## Volume per atom and density of states near the Fermi level of selected crystals that contain silver

Using vdW-DF within SIESTA 5.4.2, we calculated the volume per atom and density of states near the Fermi level of 9 crystals that contain silver. The results are collected in the table. Values of the mean atomic mass follow from the formula of each crystal and are not calculation results.

```
crystal  structure  volume per atom (Å³)  mean atomic mass (u)  DOS within 0.2 eV of the Fermi level (states/eV per atom)
AgAu       WC type                18.754                152.42                                                       0.28
AgAu     CsCl type                18.907                152.42                                                       0.27
AgAu          R-3m                18.791                152.42                                                       0.28
LaAgAu       P-6m2                26.046                147.92                                                       0.85
LaZnAg       P-6m2                25.278                104.05                                                       0.81
LaCuAg       P-6m2                24.409                103.44                                                       0.75
LaNiAg       P-6m2                23.558                101.82                                                       0.72
LiLaAg       P-6m2                26.063                 84.57                                                       0.97
Al2CuAg         Cm                16.319                 56.34                                                       0.33
```

- With some exceptions, the crystals with a higher density of states near the Fermi level also show a larger volume per atom.
- This tendency is not without exceptions. Although Al2CuAg has the higher density of states near the Fermi level (0.33 states/eV per atom against 0.27 states/eV per atom for AgAu (CsCl type)), its volume per atom of 16.319 Å³ is smaller than that of AgAu (CsCl type), 18.907 Å³.
- The highest density of states near the Fermi level in the table, 0.97 states/eV per atom, belongs to LiLaAg, and the lowest, 0.27 states/eV per atom, to AgAu (CsCl type).